The density and volume per atom of crystals that contain hafnium from calculation

We start with 11 crystals that contain hafnium. Their density and volume per atom were calculated with PBEsol in GPAW, and the table shows the results. The mean atomic mass in the table is not a calculated result. It follows directly from the chemical formula.

| crystal | structure | density (g/cm³) | mean atomic mass (u) | volume per atom (Å³) |
|---|---|---|---|---|
| HfTa2V2C5 | Immm | 11.2 | 70.23 | 10.42 |
| ZrHf2GeO8 | Amm2 | 8.3 | 54.07 | 10.78 |
| HfTa2CN2 | P3m1 | 14.6 | 96.74 | 11.01 |
| Hf2VC3 | P-3m1 | 11.0 | 73.99 | 11.13 |
| Hf3Al3C5 | P6_3/mmc | 8.7 | 61.50 | 11.79 |
| HfRuPb2O6 | I4mm | 10.0 | 79.00 | 13.05 |
| HfV2Co2 | I4/mmm | 9.3 | 79.65 | 14.18 |
| HfVNiPt5Si8 | Pm | 10.4 | 93.01 | 14.85 |
| HfNiSi4 | R-3m | 6.3 | 58.25 | 15.32 |
| HfMoS4 | Cmmm | 5.6 | 67.11 | 20.06 |
| ZrHfSe4 | Cmmm | 6.3 | 97.60 | 25.59 |

The density runs against the volume per atom here. In most pairs of crystals, the one with the larger volume per atom has the lower density. Not every pair follows this pattern. Compare HfVNiPt5Si8 and ZrHf2GeO8: HfVNiPt5Si8 has the larger volume per atom, 14.85 Å³ to 10.78 Å³, and still its density, 10.4 g/cm³, is higher than the 8.3 g/cm³ of ZrHf2GeO8. At first sight it may seem odd that HfVNiPt5Si8 is denser than ZrHf2GeO8 even though it has the larger volume per atom. The explanation is that its atoms are heavier on average, 93.01 u against 54.07 u, and density is the mean atomic mass divided by the volume per atom.